Calculations were carried out with VASP 6.6.1 at the PBE+D3(BJ) level for 8 crystals of space group P4mm. The net spin moment per atom, formation energy, volume per atom and density obtained are listed below.

```
crystal     net moment per atom (μB)  formation energy (eV/atom)  volume per atom (Å³)  density (g/cm³)
PrBiS2Cl2                      0.333                     −1.4582                 22.54            5.953
PrBiSe2Cl2                     0.333                     −1.4154                 24.27            6.600
CeBiSe2Cl2                     0.152                     −1.3615                 24.39            6.559
CdCu2Sn3O6                     0.020                     −0.9137                 14.75            6.489
Fe4Te3S                        0.565                     −0.1741                 19.39            6.831
Mn4Te3Se                       0.758                     −0.1157                 20.30            6.970
Cr4Te3Se                       0.166                     −0.0114                 20.32            6.841
Fe2AsI                         1.132                      0.0094                 19.19            6.782
```

The extremes of the formation energy are given by Fe2AsI with 0.0094 eV/atom at the upper end and by PrBiS2Cl2 with −1.4582 eV/atom at the lower end. The formation energy and the density are found to rise together in most cases.

CdCu2Sn3O6 goes against this: its formation energy is higher than that of PrBiSe2Cl2 (−0.9137 eV/atom against −1.4154 eV/atom), yet its density is lower (6.489 g/cm³ against 6.600 g/cm³). For Fe2AsI relative to Mn4Te3Se, too, the tendency is not observed. With 0.0094 eV/atom against −0.1157 eV/atom, the formation energy of Fe2AsI is higher, whereas its density of 6.782 g/cm³ is lower than the value of 6.970 g/cm³ found for Mn4Te3Se. The mean formation energy is −1.4117 eV/atom for the 3 crystals that contain chlorine and −0.2411 eV/atom for those that do not.